### Results for crystals that contain zinc: density, electronic permittivity and mean nearest-neighbour distance

This section reports density, electronic permittivity and mean nearest-neighbour distance of 11 crystals that contain zinc, computed with PBEsol in the unnamed code. Mean atomic masses in the table are derived from the formulae, not from the calculations.

```
crystal           density (g/cm³)  electronic relative permittivity  mean nearest-neighbour distance (Å)  mean atomic mass (u)
V2ZnO6 (C2)                 3.665                               4.6                                1.733                  29.3
ZnAlNO (Pmc2_1)             4.606                               4.6                                1.866                  30.6
ZnF2 (P4_2/mnm)             4.931                               2.6                                2.027                  34.5
SrZnO2 (Cmcm)               5.662                               4.3                                2.111                  46.2
BaSrZn2O4 (Amm2)            6.066                               4.5                                2.135                  52.5
Zn4SeS3 (Pm)                4.538                               6.3                                2.334                  54.6
MgZnGaAgS4 (I-4)            3.932                               6.1                                2.336                  49.4
Zn5Se2S3 (R3m)              4.722                               6.6                                2.340                  58.1
MgZn3Se2S2 (C2)             4.257                               6.1                                2.369                  55.3
Zn2BeTe3 (Imm2)             5.606                               8.5                                2.496                  87.1
MgZnTe2 (P-4m2)             4.681                               7.2                                2.679                  86.2
```

Crystals with a higher mean atomic mass tend to have a higher electronic permittivity as well, though not in every case. The tendency does not hold for SrZnO2 compared with V2ZnO6. With a higher mean atomic mass (46.2 u, against 29.3 u for V2ZnO6), SrZnO2 has a lower electronic permittivity, 4.3 against 4.6.

Zn2BeTe3 has the highest electronic permittivity in this set (8.5). The lowest value is that of ZnF2 (2.6). Splitting the table by whether the crystals contain oxygen gives mean electronic permittivities of 4.5 for those 4 crystals and 6.2 for the others. Whether each of these crystals can be synthesised is not shown by calculations of this kind, and some are known only on paper.